The formation energy, effective electron mass and volume per atom of 18 crystals that contain beryllium are given in the table below. None of these values is measured: each was calculated with r2SCAN in the unnamed code.

```
crystal     structure  formation energy (eV/atom)  electron mass (mₑ)  volume per atom (Å³)
Be3CoO4         I-42m                     -2.4066               1.075                   7.9
Be4CdSe2S3        R3m                     -0.9661               0.540                  17.5
SrBeO2           Cmcm                     -2.9108               0.533                  11.1
BaBe3O4         P-62c                     -2.9453               0.522                  10.8
CaBe3O4         I-42m                     -2.7277               0.504                   8.7
Li2BeSnS4         I-4                     -1.1190               0.502                  19.7
MgBe3O4         I-42m                     -2.8434               0.479                   7.9
BeAlGaO4       P2_1/m                     -2.7157               0.426                  10.8
Na2BeSnS4         I-4                     -1.0593               0.412                  22.5
Be4CdTe5        I-4m2                     -0.4494               0.382                  24.9
MgBe7C4         P-43m                     -0.0951               0.288                   7.6
BeCdSi2As4        I-4                     -0.2117               0.255                  21.4
Zn3BeS4         P-43m                     -1.0393               0.250                  18.2
Be2CdHgS4        P3m1                     -0.7247               0.219                  19.7
Zn2BeSe2S        P3m1                     -0.8678               0.182                  19.9
BeCd2Se3           Cc                     -0.7909               0.149                  24.2
BeHg2S3          Imm2                     -0.5157               0.134                  21.4
BePbN2          I-42d                      0.0307               0.096                  11.9
```

The data suggest that the effective electron mass tends to decrease as the formation energy increases, even if not every crystal follows this. Be4CdSe2S3 goes against this. Its formation energy is higher than that of MgBe3O4 (-0.9661 eV/atom against -2.8434 eV/atom), yet its effective electron mass is larger (0.540 mₑ against 0.479 mₑ). Whether each of these crystals can be made is not something this type of calculation can show, and some of them exist only on paper.